For 10 films with (010) faces that contain nitrogen we collect here the mean nearest-neighbour distance, band gap and ionisation energy, obtained from calculations with PBEsol in GPAW.

```
crystal       crystal structure    film  mean nearest-neighbour distance (Å)  band gap (eV)  ionisation energy (eV)
KCSN(010)                  Pbcm  13.1 Å                               1.7124          4.058                   5.973
TiSiN2O(010)                 Cc  11.6 Å                               1.7046          1.864                   5.234
ZnGeN2(010)              Pna2_1   6.4 Å                               1.8542          1.581                   6.030
YScInN3(010)               Imm2   4.7 Å                               2.2324          1.474                   3.875
GeSnN2(010)                Ima2   7.7 Å                               1.9136          1.240                   4.742
InAlN2(010)              Pmc2_1  17.3 Å                               1.9487          1.014                   5.242
TaNO(010)                P2_1/c  10.1 Å                               1.9834          0.651                   3.191
YIn2N3(010)                Immm   4.8 Å                               2.3081          0.508                   4.109
ScAlN2(010)                C2/m   4.5 Å                               1.9892          0.352                   3.836
YScN2(010)                 C2/m   5.0 Å                               2.1533          0.206                   3.125
```

In this set, no crystal exceeds YIn2N3(010) in mean nearest-neighbour distance (2.3081 Å), and none falls below TiSiN2O(010) (1.7046 Å). Crystals with a larger band gap mostly show a smaller mean nearest-neighbour distance, even if a few do not follow this pattern. Compare YScInN3(010) with TaNO(010). Although YScInN3(010) has the larger band gap (1.474 eV versus 0.651 eV), its mean nearest-neighbour distance of 2.2324 Å is larger than that of TaNO(010), which is 1.9834 Å.